In the table, 11 crystals that contain aluminium are listed together with their band gap, density and mean nearest-neighbour distance, obtained from LAK calculations performed in VASP. No calculation is involved in the mean atomic mass, which is determined by the formula.

```
crystal,band gap (eV),mean atomic mass (u),density (g/cm³),mean nearest-neighbour distance (Å)
Sc3AlC (Pm-3m),0.0,34.77,3.1,2.453
TiAl3 (Cu3Au type),0.0,32.20,3.4,2.806
TiAl (WC type),0.0,37.42,3.7,2.859
AlInAsP (P3m1),1.5,61.92,4.1,2.504
AlGaIn4As6 (Cm),0.6,83.79,5.0,2.596
AlGa3In3Sb7 (R3m),0.0,102.35,5.0,2.751
InAlN2 (Pmc2_1),2.0,42.45,5.4,1.968
ScAlInN3 (P3m1),2.3,38.13,5.8,2.189
HfAlC2 (R-3m),0.0,57.37,8.4,2.230
Al2RuOs (P4/mmm),0.0,86.32,10.5,2.606
AlWMo (I4mm),0.0,102.26,10.7,2.705
```

The smallest mean nearest-neighbour distance was calculated for InAlN2, 1.968 Å, whereas TiAl reaches the largest mean nearest-neighbour distance in the set, 2.859 Å. When the crystals are compared in pairs, the one with the larger mean nearest-neighbour distance usually has the smaller band gap. Compare AlGaIn4As6 and HfAlC2: the mean nearest-neighbour distance is larger for AlGaIn4As6 (2.596 Å against 2.230 Å), whereas the band gap of AlGaIn4As6 is larger (0.6 eV against 0.0 eV). This does not follow the tendency.

It cannot be concluded from these calculations that all of the crystals can be prepared, and some of them exist only on paper.